Films with (110) faces: work function and density of states near the Fermi level

The following table gives work function and density of states near the Fermi level for 6 films with (110) faces. These are calculated values, obtained with CP2K 2026.2 at the PBE+D3 level. Structural relaxation was carried out separately, with PBE, prior to these calculations.

| crystal | crystal structure | film | work function (eV) | DOS within 0.2 eV of the Fermi level (states/eV per atom) |
|---|---|---|---|---|
| LaB6(110) | Pm-3m | 14.7 Å | 5.04 | 0.192 |
| MgAlAg2(110) | Heusler | 4.6 Å | 4.10 | 0.289 |
| Cu(110) | fcc | 14.2 Å | 4.34 | 0.297 |
| KTl2Bi(110) | Heusler | 8.6 Å | 3.06 | 0.371 |
| SrSi2(110) | I4_1/amd | 7.9 Å | 3.50 | 0.477 |
| In(110) | bcc | 8.1 Å | 3.91 | 0.542 |

On the whole, crystals with a larger work function have a lower density of states near the Fermi level. Compare In(110) with KTl2Bi(110): work function 3.91 eV against 3.06 eV, density of states near the Fermi level 0.542 states/eV per atom against 0.371 states/eV per atom. Here the larger work function comes with a higher density of states near the Fermi level, contrary to the tendency. At the top of the range for work function is LaB6(110), with 5.04 eV. At the bottom is KTl2Bi(110), with 3.06 eV.